## Results for crystals that contain silver: density of states near the Fermi level and Young's modulus

For 7 crystals that contain silver, the table shows the density of states near the Fermi level and Young's modulus. These were obtained from vdW-DF-C09 calculations in SIESTA 5.4.2. The mean atomic mass follows directly from the formula. No calculation is needed for it.

```
crystal            DOS within 0.2 eV of the Fermi level (states/eV per atom)  Young's modulus (GPa)  mean atomic mass (u)
LaAg (CsCl type)                                                        1.06                   37.9                 123.4
In4CuAg (I422)                                                          0.39                   67.6                 105.1
AgPb (CsCl type)                                                        0.34                   32.3                 157.5
MgAg (CsCl type)                                                        0.28                   96.1                  66.1
MgCdAg2 (Heusler)                                                       0.26                   78.8                  88.1
CdAg (CsCl type)                                                        0.25                   75.6                 110.1
ZnAg (CsCl type)                                                        0.24                   91.0                  86.6
```

At the top of the range in Young's modulus stands MgAg, with 96.1 GPa. At the bottom stands AgPb, with 32.3 GPa. In most cases, a higher mean atomic mass goes with a lower Young's modulus. CdAg does not fit the pattern when set beside In4CuAg. Its mean atomic mass is higher (110.1 u against 105.1 u). Its Young's modulus is higher (75.6 GPa against 67.6 GPa).